Below are 10 films with (0001) faces. The work function and net spin moment per atom in the table come from LDA calculations run in Quantum ESPRESSO. All geometries come from an earlier relaxation with PBEsol.

| crystal | crystal structure | film | work function (eV) | net moment per atom (μB) |
|---|---|---|---|---|
| Co3Ir2(0001) | – | 10 Å, Ir at the surface | 5.72 | 1.05 |
| CoNiPt(0001) | – | 12 Å, Pt at the surface | 5.57 | 0.87 |
| FeCoNi(0001) | – | 12 Å, Fe at the surface | 5.53 | 1.54 |
| Co2Ni(0001) | CdI2 type | 6.0 Å | 5.51 | 1.34 |
| Co2Cu3(0001) | – | 10 Å, Co at the surface | 5.47 | 0.68 |
| Co(0001) | – | 10 Å, Co at the surface | 5.39 | 1.60 |
| CoNiCu(0001) | – | 12 Å, Cu at the surface | 5.32 | 0.75 |
| CoNi2(0001) | CdI2 type | 12.0 Å | 5.30 | 1.02 |
| FeRh(0001) | – | 9 Å, Fe at the surface | 4.90 | 1.41 |
| FeRu2(0001) | – | 13 Å, Fe at the surface | 4.89 | 0.82 |

For this set, knowing the net spin moment per atom tells you little about the work function.